Maximum atomic spin moment and defect formation energy for a set of point defects in crystals that contain oxygen

Using ABINIT with PBE, we calculated the maximum atomic spin moment and defect formation energy of 13 point defects in crystals that contain oxygen. The results are tabulated here.

| crystal | crystal structure | defect | max. spin moment of an atom (μB) | defect formation energy (eV) |
|---|---|---|---|---|
| Na2HgO2 | I4/mmm | Na-on-Hg antisite, cell of 25 atoms | 0.3 | 0.9 |
| TaVO4 | Cmmm | V-on-Ta antisite, cell of 24 atoms | 1.5 | 0.9 |
| NaHO | P2_1/m | O interstitial, cell of 25 atoms | 1.0 | 2.0 |
| SiO2 | I-42d | Cu interstitial, +1% biaxial strain in the (001) plane, cell of 25 atoms | 0.2 | 3.9 |
| LiTaO3 | R3c | Li vacancy, cell of 39 atoms | 0.1 | 4.9 |
| Ga2CdO4 | spinel | Cd vacancy, cell of 27 atoms | 0.5 | 5.2 |
| YGa2BiO6 | R3 | Ga vacancy (site 1 of 2), cell of 29 atoms | 0.2 | 5.8 |
| Al3GaO6 | R-3 | Ga vacancy, cell of 39 atoms | 0.3 | 8.6 |
| Mg4SnPbO8 | F-43m | Mg vacancy, cell of 27 atoms | 0.4 | 8.9 |
| ZrHfGe2O8 | I-4 | Ge vacancy (site 1 of 2), cell of 23 atoms | 0.7 | 10.5 |
| Zr3HfO8 | P1 | Zr vacancy (site 3 of 3), cell of 35 atoms | 0.7 | 16.1 |
| HfO2 | P2_1/c | Hf vacancy, cell of 23 atoms | 0.7 | 16.3 |
| TiSiO4 | I-4 | Ti vacancy, cell of 23 atoms | 0.6 | 16.8 |

In this set, maximum atomic spin moment and defect formation energy appear unrelated. The largest maximum atomic spin moment in the table belongs to the V-on-Ta antisite in TaVO4 (1.5 μB), the smallest to the Li vacancy in LiTaO3 (0.1 μB). The defects considered are neutral. Their energies are given for atoms exchanged with the pure elements.